This table holds Debye temperature, bulk modulus and elastic constant C13 for 13 crystals that contain hafnium. The values come from SevenNet-0 calculations in SevenNet.

| crystal | structure | elastic Debye temperature (K) | bulk modulus (GPa) | C13 (GPa) |
|---|---|---|---|---|
| Mg2HfSnO6 | R3 | 519 | 156.39 | 101.28 |
| HfTiC2 | R3m | 290 | 166.86 | 144.12 |
| HfTaVC2 | R3m | 355 | 237.64 | 197.59 |
| HfZnCu2S4 | I-42m | 232 | 68.72 | 59.31 |
| Hf2FeNiO6 | R3 | 281 | 124.78 | 83.83 |
| ZrHfGe2O6 | R3m | 346 | 95.39 | 58.76 |
| HfSnSO2 | P4/mmm | 373 | 129.22 | 41.48 |
| Hf2GeN4 | R3m | 301 | 196.24 | 141.62 |
| HfZn3Al3 | R-3m | 284 | 79.48 | 53.94 |
| Hf2P | P-62m | 267 | 145.21 | 114.39 |
| ZrHfAsC | P4/mmm | 397 | 146.33 | 42.63 |
| HfTiCN | I-4m2 | 575 | 267.13 | 117.33 |
| HfV3CN3 | P4mm | 327 | 246.96 | 166.95 |

Where the elastic constant C13 is higher, the bulk modulus is mostly higher as well. One exception: HfZnCu2S4 has a higher elastic constant C13 than HfSnSO2 (59.31 GPa against 41.48 GPa), while its bulk modulus is lower (68.72 GPa against 129.22 GPa). HfTaVC2 has the highest elastic constant C13 in the table (197.59 GPa), and HfSnSO2 has the lowest (41.48 GPa).